### Estimated Vickers hardness, lattice parameter a and minimum optical phonon frequency computed for a set of crystals of space group Pmm2

This table gives computed estimated Vickers hardness, lattice parameter a and minimum optical phonon frequency for 13 crystals of space group Pmm2. The calculations used PBE as implemented in VASP.

```
crystal,estimated Vickers hardness (GPa),a (Å),min. optical phonon at Γ (cm⁻¹)
In4Sb3P,3.19,4.57,39
AlGaIn2Sb4,3.44,4.55,43
Al3InSb4,3.97,4.48,45
GaInSbAs,3.94,4.36,50
GaInSbP,4.34,4.25,56
AlInSbP,4.38,4.25,64
AlInAsP,5.26,4.11,80
AlGaIn2AsP3,5.57,4.09,64
Al4SbAsP2,5.98,4.06,71
Al3BSb2As2,5.53,4.05,45
AlGaIn2P4,5.84,4.04,64
Al4As3P,6.29,4.01,87
AlGaPN,9.89,3.51,148
```

We observe an inverse trend between the estimated Vickers hardness and the lattice parameter a. Exceptions may occur. Al3InSb4 and GaInSbAs run against this trend. Al3InSb4 has the higher estimated Vickers hardness (3.97 GPa against 3.94 GPa). Yet its lattice parameter a is larger (4.48 Å against 4.36 Å). Among these crystals, the estimated Vickers hardness is highest for AlGaPN (9.89 GPa). It is lowest for In4Sb3P (3.19 GPa). For the 9 crystals that contain indium, the estimated Vickers hardness averages 4.44 GPa. For the others, it averages 6.92 GPa.